### A table of change in volume per atom, distance to the site's neighbours and maximum gap near the Fermi level for lutetium-doped crystals

Here we look at 15 lutetium-doped crystals. For each one, the table gives the change in volume per atom, distance to the site's neighbours and maximum gap near the Fermi level, calculated with PBEsol using the unnamed plane-wave code.

| crystal | crystal structure | defect | change in volume (%) | mean distance to neighbours (Å) | max. gap near the Fermi level (eV) |
|---|---|---|---|---|---|
| Sr2GeS4 | P2_1/m | Lu-doped, cell of 28 atoms | -2.526 | 2.84 | 1.07 |
| RbLaS2 | R-3m | Lu-doped, cell of 28 atoms | -2.134 | 2.73 | 2.44 |
| SrTiO3 | I4/mcm | Lu-doped, cell of 40 atoms | -1.125 | 2.65 | 2.31 |
| YTaO4 | C2/c | Lu-doped, cell of 24 atoms | -0.773 | 2.32 | 4.03 |
| PbTe | rock salt | Lu-doped, cell of 32 atoms | -0.767 | 3.07 | 0.78 |
| LaY3O6 | P3m1 | Lu-doped, cell of 40 atoms | -0.317 | 2.17 | 4.01 |
| ZnSnP2 | I-42d | Lu-doped, cell of 40 atoms | 0.522 | 2.61 | 0.94 |
| Sr2ScBiO6 | R-3 | Lu-doped, cell of 40 atoms | 0.743 | 2.27 | 1.94 |
| ZrSiO4 | I4_1/amd | Lu-doped, cell of 48 atoms | 1.039 | 2.27 | 4.64 |
| CdS | zinc blende | Lu-doped, cell of 32 atoms | 1.711 | 2.54 | 1.14 |
| MgO2 | Pa-3 | Lu-doped, cell of 48 atoms | 2.343 | 2.20 | 2.79 |
| BaTiO3 | R3m | Lu-doped, cell of 35 atoms | 2.998 | 2.16 | 2.47 |
| TiO2 | I4_1/amd | Lu-doped, cell of 30 atoms | 3.598 | 2.14 | 2.14 |
| PbTiO3 | P4mm | Lu-doped, cell of 40 atoms | 4.156 | 2.13 | 1.88 |
| WO3 | P4/ncc | Lu-doped, cell of 32 atoms | 6.490 | 2.10 | 0.34 |

Among these crystals, the change in volume per atom is largest for Lu-doped WO3, where it reaches 6.490 %. It is smallest for Lu-doped Sr2GeS4, at -2.526 %. Comparing any two crystals in the table, the one with the larger distance to the site's neighbours will usually have the smaller change in volume per atom. This is a general pattern rather than a rule without exceptions. Lu-doped CdS does not follow this pattern. Its distance to the site's neighbours of 2.54 Å is larger than the 2.17 Å of Lu-doped LaY3O6, yet its change in volume per atom, 1.711 %, is larger than that of Lu-doped LaY3O6 (-0.317 %). The 3 crystals that contain sulfur have a mean change in volume per atom of -0.983 %, while the rest have a mean of 1.576 %.